### Calculation of work function and mean nearest-neighbour distance for films with (110) faces that contain gallium

Listed below are the work function and mean nearest-neighbour distance of 14 films with (110) faces that contain gallium. All values were calculated at the PBEsol level, with VASP used throughout.

| crystal | crystal structure | film | work function (eV) | mean nearest-neighbour distance (Å) |
|---|---|---|---|---|
| LaMg2ScGa2(110) | – | 9 Å, La at the surface | 3.13 | 2.74 |
| Al2Ga3N5(110) | – | 8 Å, Al at the surface | 4.54 | 1.99 |
| Mg2Al3Ga5Au5(110) | – | 11 Å, Mg at the surface | 4.22 | 2.59 |
| Li2GaPTe(110) | – | 10 Å, Li at the surface | 4.59 | 2.51 |
| Sc2GaPd2Sb(110) | – | 9 Å, Ga at the surface | 3.56 | 2.59 |
| Al3Ga5B2N10(110) | – | 10 Å, B at the surface | 5.12 | 1.91 |
| Ga2AsN(110) | C2/m | 6.8 Å | 4.42 | 1.92 |
| GaSb(110) | zinc blende | 6.5 Å | 4.64 | 2.65 |
| Sc2HfNbGa4(110) | – | 8 Å, Hf at the surface | 3.69 | 2.84 |
| MnGaCo2(110) | Heusler | 4.0 Å | 4.67 | 2.38 |
| Al3Ga5In2Au5(110) | – | 11 Å, In at the surface | 4.36 | 2.57 |
| Lu2MgGa(110) | Heusler | 10.0 Å | 3.94 | 3.01 |
| AlGaRu2(110) | P4/mmm | 6.3 Å | 4.78 | 2.55 |
| LiGaPd2(110) | Heusler | 8.4 Å | 4.16 | 2.53 |

The extremes of the mean nearest-neighbour distance are given by Lu2MgGa(110) with 3.01 Å at the upper end and by Al3Ga5B2N10(110) with 1.91 Å at the lower end. A tendency is observed for the mean nearest-neighbour distance to be smaller where the work function is larger. A departure from this tendency is seen for GaSb(110) and LiGaPd2(110). Although the work function of GaSb(110) (4.64 eV) is larger than that of LiGaPd2(110) (4.16 eV), its mean nearest-neighbour distance is larger, at 2.65 Å against 2.53 Å. A pair with closely matching work functions is formed by Al2Ga3N5(110) (4.54 eV) and Li2GaPTe(110) (4.59 eV). Their mean nearest-neighbour distances are nevertheless clearly apart, at 1.99 Å and 2.51 Å.